**Crystals of three elements: elastic constant C11 and volume per atom**

The elastic constant C11 and volume per atom given here for 8 crystals of three elements were obtained by calculation, using PET-OMat-S as implemented in UPET.

```
crystal    structure  C11 (GPa)  volume per atom (Å³)
AlCo2Ir       P4/mmm      312.0                12.220
TaSeN         P4/nmm      276.0                14.166
GaAuRe2       P4/mmm      273.3                15.309
Hf3Sn3N8          R3      189.7                15.639
AlCoCu2         P4mm      164.2                11.909
InNi2Sn      Heusler      138.1                15.773
In7Pd2Sn3       P3m1       58.8                26.293
K3NaAg8         P3m1       54.0                24.181
```

Looking at the elastic constant C11 and the volume per atom side by side, one tends to fall as the other rises. TaSeN and AlCoCu2 go against this tendency. The elastic constant C11 of TaSeN (276.0 GPa) is higher than that of AlCoCu2 (164.2 GPa), yet its volume per atom (14.166 Å³) is larger than the volume per atom of AlCoCu2 (11.909 Å³). Of all crystals in the table, In7Pd2Sn3 has the largest volume per atom (26.293 Å³) and AlCoCu2 the smallest (11.909 Å³).